# Young's modulus and minimum optical phonon frequency of crystals that contain hafnium

PET-OMAD-S calculations in UPET 0.3.1 gave the Young's modulus and minimum optical phonon frequency listed here for 17 crystals that contain hafnium.

```
crystal              Young's modulus (GPa)  min. optical phonon at Γ (cm⁻¹)
Hf4CuAu (C2/m)                         125                            23.70
Hf5Pt3Si8 (Pm)                         149                            37.15
CaHfCd2Sn4 (P4/mmm)                     62                            66.35
Sr6HfO8 (Fm-3m)                        148                            69.38
ZrHf3Mo8 (R3m)                         125                            77.99
HfAlPd2 (Heusler)                       69                            84.00
Hf3NbAlSi3 (Pm)                        213                            98.45
Hf3VAlSi3 (Pm)                         208                            99.32
HfFeSi (Pnma)                          226                           101.88
Hf2Ta3V3C8 (Pm)                        414                           107.85
Hf2Be2AlSb (P-6m2)                     158                           122.90
HfN (NiAs type)                        380                           123.96
HfTiN (Cmmm)                           307                           124.23
Zr2HfTiSi8 (Amm2)                      225                           140.19
Zr2Hf2CN3 (Imm2)                       378                           146.57
HfNbC2 (I4_1/amd)                      387                           159.71
HfVN2 (P-6m2)                          364                           168.75
```

- Hf2Ta3V3C8 has the highest Young's modulus in the table, 414 GPa, and CaHfCd2Sn4 the lowest Young's modulus, 62 GPa.
- Crystals with a higher Young's modulus mostly have a higher minimum optical phonon frequency as well.
- Hf5Pt3Si8 and HfAlPd2 are an exception. With 149 GPa against 69 GPa, Hf5Pt3Si8 has the higher Young's modulus, yet its minimum optical phonon frequency of 37.15 cm⁻¹ is lower than the 84.00 cm⁻¹ of HfAlPd2.
- Crystals that contain carbon (3 in the table) average 393 GPa in Young's modulus, the rest 197 GPa.

Whether every one of these crystals can actually be made is not settled by such calculations. Some exist only on paper.